Each row is one of 7 crystals of three elements, and the columns give the maximum atomic spin moment and formation energy. The numbers are calculated, using PBE+U as implemented in VASP.

| crystal | max. spin moment of an atom (μB) | formation energy (eV/atom) |
|---|---|---|
| SrCoF4 (I4/mcm) | 2.8 | -3.25 |
| Li6V7O14 (P-1) | 1.8 | -2.48 |
| RbCo2F7 (Cmmm) | 3.2 | -2.35 |
| VAg2O3 (P2_1/c) | 1.1 | -1.34 |
| EuRu4Sb12 (Im-3) | 6.7 | -0.30 |
| Eu3MnAg5 (R-3) | 6.8 | -0.11 |
| EuAlCo4 (P6/mmm) | 6.7 | -0.06 |

The formation energy is highest for EuAlCo4 (-0.06 eV/atom) and lowest for SrCoF4 (-3.25 eV/atom). In general, a higher formation energy comes with a larger maximum atomic spin moment in this table, with some exceptions. One pair that breaks the pattern is VAg2O3 and SrCoF4. The formation energy of VAg2O3 is -1.34 eV/atom and that of SrCoF4 is -3.25 eV/atom, yet the maximum atomic spin moment of VAg2O3, 1.1 μB, is smaller than the 2.8 μB of SrCoF4. Averaged over the 3 crystals that contain europium, the formation energy is -0.16 eV/atom. Over the remaining crystals it is -2.35 eV/atom.